Computed ionisation energy, electron affinity and band gap in films with (100) faces

For 15 films with (100) faces I calculated the ionisation energy, electron affinity and band gap with HSE06@PBE, using GPAW 26.7.0, and the following table sets out the results. The geometries used here come from an earlier relaxation with PBEsol, which is a different method.

| crystal | crystal structure | film | ionisation energy (eV) | electron affinity (eV) | band gap (eV) |
|---|---|---|---|---|---|
| Ga3As2P(100) | Pmn2_1 | 5.9 Å | 5.5 | 4.65 | 0.860 |
| HfSnS4(100) | P2_1 | 18.6 Å | 7.0 | 5.64 | 1.353 |
| AlIn2N3(100) | Cmc2_1 | 5.1 Å | 5.6 | 4.21 | 1.377 |
| AlGa4N5(100) | I-4 | 3.5 Å | 5.6 | 4.09 | 1.538 |
| ZrSe2(100) | Pca2_1 | 13.3 Å | 4.4 | 2.77 | 1.651 |
| Hf3Se2O4(100) | – | 8 Å, Se at the surface | 6.1 | 4.39 | 1.692 |
| InAlN2(100) | Pna2_1 | 14.3 Å | 6.2 | 4.01 | 2.143 |
| Rb2S3(100) | Cmc2_1 | 11.0 Å | 5.2 | 2.71 | 2.492 |
| SnO2(100) | P4_2/mnm | 11.9 Å | 9.3 | 6.40 | 2.905 |
| GeO2(100) | rutile | 6.6 Å | 9.8 | 5.78 | 4.025 |
| BaIF(100) | P4/nmm | 13.8 Å | 5.8 | 1.22 | 4.583 |
| TaBO4(100) | I4_1/amd | 9.3 Å | 8.5 | 3.58 | 4.910 |
| ZrO2(100) | – | 8 Å, O at the surface | 8.5 | 3.04 | 5.498 |
| Na5Br2Cl3(100) | C2/m | 4.5 Å | 7.4 | 1.66 | 5.757 |
| CaCdF4(100) | C2/m | 6.2 Å | 9.7 | 3.17 | 6.523 |

On the whole, crystals with a higher ionisation energy also have a larger band gap, though the rule is not strict. I would point to HfSnS4(100) and Rb2S3(100) as a case that goes against this. Although HfSnS4(100) has the higher ionisation energy (7.0 eV, compared with 5.2 eV), its band gap (1.353 eV) is smaller than that of Rb2S3(100) (2.492 eV). Splitting the table into the 5 crystals that contain oxygen and the rest, I find mean values of ionisation energy of 8.4 eV and 6.2 eV. I find the highest ionisation energy for GeO2(100), at 9.8 eV, and the lowest for ZrSe2(100), at 4.4 eV.